## Calculated density of states near the Fermi level, degree of spin polarisation near the Fermi level and maximum atomic spin moment for crystals that contain sulfur

For 8 crystals that contain sulfur, density of states near the Fermi level, degree of spin polarisation near the Fermi level and maximum atomic spin moment were calculated with vdW-DF-C09 in SIESTA 5.4.2 and are given in the table. The structures used here came from an earlier relaxation with PBE+D3(BJ). The mean atomic mass needed no calculation beyond the formula.

| crystal | structure | DOS within 0.2 eV of the Fermi level (states/eV per atom) | degree of spin polarisation (%) | mean atomic mass (u) | max. spin moment of an atom (μB) |
|---|---|---|---|---|---|
| TaReSe2S2 | P3m1 | 0.73 | 4.4 | 98 | 0.13 |
| TaReSeS3 | P3m1 | 0.73 | 4.5 | 90 | 0.09 |
| VReTeS3 | P3m1 | 0.72 | 27.2 | 77 | 0.64 |
| V2Se3S | P3m1 | 0.57 | 35.7 | 62 | 0.79 |
| V2SeS3 | P3m1 | 0.54 | 25.6 | 46 | 0.78 |
| ReWSeS3 | P3m1 | 0.53 | 7.0 | 91 | 0.28 |
| VFeTe2S2 | Cm | 0.52 | 3.9 | 71 | 1.09 |
| ZrVSe2S2 | Pm | 0.51 | 72.5 | 61 | 1.14 |

In maximum atomic spin moment, the table spanned 0.09 μB (TaReSeS3) to 1.14 μB (ZrVSe2S2). In most pairs of crystals, the one with the higher density of states near the Fermi level had the smaller maximum atomic spin moment. Against this tendency, V2Se3S had a higher density of states near the Fermi level than ReWSeS3 (0.57 states/eV per atom and 0.53 states/eV per atom) but a larger maximum atomic spin moment (0.79 μB and 0.28 μB). A mean maximum atomic spin moment of 0.89 μB was found for the 5 crystals that contain vanadium, and of 0.17 μB for the others.

Whether every crystal listed here can actually be made was not established by these calculations. Some are known only as calculated structures.